The table summarizes the mean nearest-neighbour distance and surface energy computed for 14 films that contain silicon, using the PET-OMat-S method as implemented in UPET.

| crystal | crystal structure | film | mean nearest-neighbour distance (Å) | surface energy (J/m²) |
|---|---|---|---|---|
| ZrFePdSi2(100) | I-4m2 | 7.7 Å | 2.398 | 1.905 |
| MnSi(001) | P2_13 | 8.9 Å | 2.337 | 2.066 |
| Co2SiGe(001) | P2_1 | 9.1 Å | 2.290 | 1.732 |
| CaSi2(11-20) | R-3m | 7.8 Å | 2.559 | 0.868 |
| MoSi2(110) | I4/mmm | 9.1 Å | 2.552 | 1.974 |
| Ti2MoSi6(001) | C222 | 12.9 Å | 2.542 | 1.714 |
| SiO2(110) | I-42d | 10.6 Å | 1.602 | 1.896 |
| ZrHfSi2(010) | Pmc2_1 | 5.2 Å | 2.568 | 2.154 |
| TiIrSi2(010) | P2_1/m | 6.0 Å | 2.429 | 1.379 |
| MoSiGe(100) | Pmn2_1 | 3.4 Å | 2.463 | 1.720 |
| VWSi2Ge2(010) | Cmmm | 16.1 Å | 2.581 | 1.588 |
| WSiGe(001) | Cmcm | 9.2 Å | 2.575 | 1.671 |
| W2MoSi6(001) | Immm | 4.8 Å | 2.556 | 2.556 |
| WSi2(110) | I4/mmm | 4.6 Å | 2.528 | 2.084 |

The mean nearest-neighbour distances range from 1.602 Å for SiO2(110) to 2.581 Å for VWSi2Ge2(010). The surface energies are not ordered in any evident manner by the mean nearest-neighbour distances. Similar mean nearest-neighbour distances are obtained for CaSi2(11-20) and WSiGe(001) (2.559 Å against 2.575 Å), whereas their surface energies are clearly distinct (0.868 J/m² against 1.671 J/m²).